For this entry we calculated the formation energy, density and volume per atom of 14 crystals that contain cadmium, using SevenNet-0 as implemented in SevenNet. Unlike the other columns, the mean atomic mass is simply worked out from the formula.

```
crystal,structure,formation energy (eV/atom),density (g/cm³),mean atomic mass (u),volume per atom (Å³)
MgCd3,Cu3Au type,-0.06,6.795,90.4,22.089
CdHgSeS,R3m,-0.40,6.189,106.0,28.443
MgZn2CdTe4,Cm,-0.59,4.988,97.2,32.370
Lu4CdPt,F-43m,-0.64,11.127,167.9,25.055
MgCdTeS,R3m,-0.80,4.136,74.1,29.748
CdCuSn2O6,R3,-1.27,6.709,50.9,12.608
Zn2CdO3,Cm,-1.29,5.808,48.5,13.875
Zn3CdO4,P3m1,-1.33,5.739,46.6,13.475
CdSO4,Pmn2_1,-1.40,4.416,34.7,13.065
MgZnCd2O4,Pm,-1.53,5.443,47.3,14.435
MgCdSn2O6,Pmc2_1,-1.74,6.458,47.0,12.089
HfCd2SnO6,Cm,-1.94,7.274,61.8,14.109
Mg4ZnCdO6,P-3m1,-2.19,4.944,30.9,10.384
HfCdO3,R-3,-2.56,8.297,67.8,13.565
```

Of all the entries, MgZn2CdTe4 has the largest volume per atom, at 32.370 Å³, and Mg4ZnCdO6 has the smallest, at 10.384 Å³. Crystals with a larger volume per atom tend to have a higher mean atomic mass as well, though this is a tendency and not a strict rule. For MgZnCd2O4 and HfCdO3 the rule breaks down. The volume per atom is 14.435 Å³ for MgZnCd2O4 and 13.565 Å³ for HfCdO3, while the mean atomic mass is 47.3 u for MgZnCd2O4 and 67.8 u for HfCdO3, so the mean atomic mass of MgZnCd2O4 is lower. Another case is MgZn2CdTe4 against Lu4CdPt. With 32.370 Å³, MgZn2CdTe4 has a larger volume per atom than Lu4CdPt with 25.055 Å³, and still the mean atomic mass of MgZn2CdTe4, 97.2 u, is lower than that of Lu4CdPt, 167.9 u. The 9 crystals that contain oxygen have a mean volume per atom of 13.067 Å³. The others average 27.541 Å³.